## Data: formation energy, density and volume per atom of crystals of space group Pmm2

15 crystals of space group Pmm2, formation energy, density and volume per atom. All values calculated with MACE-MPA-0 in MACE.

```
crystal       formation energy (eV/atom)  density (g/cm³)  volume per atom (Å³)
Zn3In                             0.0941             6.86                18.812
AlAg6Pb                           0.0185             9.63                18.994
ZnCdCu2O4                        -0.8416             7.04                10.869
TaRuPb2O6                        -1.7620             9.71                13.557
Al2Ga2PN3                        -0.7081             4.21                13.128
Ge2Sn2TeSeS2                     -0.2526             5.15                26.358
Ta3NbS10                         -0.6210             4.56                24.882
LaGdGe2Sn2                       -0.5009             7.05                26.649
Ag2PdSn                          -0.1846            10.03                18.248
MnFe2Co3Ni6                      -0.0552             8.54                11.265
Co6NiPd                           0.0409             9.33                11.543
AlCuRh2                          -0.4154             9.05                13.588
Ag3Sb                             0.0641             9.14                20.236
Zn3Ni3Sn2                        -0.0576             8.48                14.925
Al4Ni2IrRu                       -0.7510             8.35                12.888
```

Volume per atom ranges from 10.869 Å³ for ZnCdCu2O4 to 26.649 Å³ for LaGdGe2Sn2. In this table, formation energy does not follow volume per atom in any clear way. Mean volume per atom: 21.545 Å³ for the 4 crystals that contain tin, 15.433 Å³ for the rest.